### Films that contain phosphorus: minimum direct gap and ionisation energy

This table covers 15 films that contain phosphorus. For each, it gives the minimum direct gap and ionisation energy. We calculated them with PBE+D3(BJ) in GPAW. These calculations start from structures relaxed beforehand with PBE.

| crystal | crystal structure | film | minimum direct gap (eV) | ionisation energy (eV) |
|---|---|---|---|---|
| Al2Ga2InAs2P3(010) | Cm | 8.0 Å | 1.52 | 5.24 |
| GaP(10-10) | wurtzite | 13.5 Å | 1.53 | 5.26 |
| In3As2P(11-20) | P3m1 | 4.3 Å | 1.91 | 5.11 |
| LiBeP(100) | P4/nmm | 7.2 Å | 1.93 | 4.33 |
| GaAlP2(11-20) | R3m | 5.8 Å | 0.56 | 5.59 |
| Al2Ga2BiSb2P(11-20) | – | 9 Å, P at the surface | 0.61 | 4.77 |
| Ga3SbAsP(010) | Cm | 6.2 Å | 0.74 | 4.99 |
| Ga2InSb2P(11-20) | P3m1 | 8.7 Å | 0.91 | 4.65 |
| Ga2SbP(100) | Pmn2_1 | 6.2 Å | 0.97 | 5.22 |
| Li4CdP2(11-20) | R-3m | 8.7 Å | 1.04 | 4.22 |
| Al3GaAs3P(010) | Cm | 10.0 Å | 1.21 | 5.31 |
| GaInSbP(11-20) | P3m1 | 6.4 Å | 0.72 | 4.79 |
| Mg2PBr(11-20) | R3m | 16.9 Å | 0.86 | 5.04 |
| Ga2AsP(11-20) | R3m | 4.0 Å | 1.92 | 5.44 |
| Al2GaP3(010) | Cc | 17.5 Å | 1.63 | 5.61 |

In this table, the ionisation energy of Al2GaP3(010) is the highest, at 5.61 eV. That of Li4CdP2(11-20) is the lowest, at 4.22 eV. Knowing the ionisation energy of a crystal here says little about its minimum direct gap. With 5.26 eV and 5.22 eV, GaP(10-10) and Ga2SbP(100) hardly differ in ionisation energy. In minimum direct gap they clearly do, with 1.53 eV and 0.97 eV. The mean ionisation energy is 5.17 eV for the 11 crystals that contain gallium. It is 4.67 eV for the remaining ones.